Maximum atomic spin moment and volume per atom across crystals that contain barium

What follows is a table of 9 crystals that contain barium. The maximum atomic spin moment and volume per atom in it were calculated at the PBEsol level with Quantum ESPRESSO.

```
crystal     structure  max. spin moment of an atom (μB)  volume per atom (Å³)
BaSrNiWO6       F-43m                              1.59                 12.49
BaRu3Pb2O9     P4/mmm                              0.83                 12.32
Ba2NbFeO6       Fm-3m                              3.79                 13.20
BaCo2As2       I4/mmm                              0.03                 18.79
Ba2CuWO6        Fm-3m                              0.63                 13.14
Ba2FePbO6       Fm-3m                              2.60                 13.74
BaVSb2         I4/mmm                              1.41                 28.24
BaFeSn2O6      P4/mmm                              3.64                 13.29
BaFe2PbO6      P4/mmm                              2.72                 11.54
```

There is no clear trend linking volume per atom and maximum atomic spin moment among the entries here. Ba2NbFeO6 and Ba2CuWO6 have nearly the same volume per atom (13.20 Å³ and 13.14 Å³), but their maximum atomic spin moment differs clearly: 3.79 μB against 0.63 μB.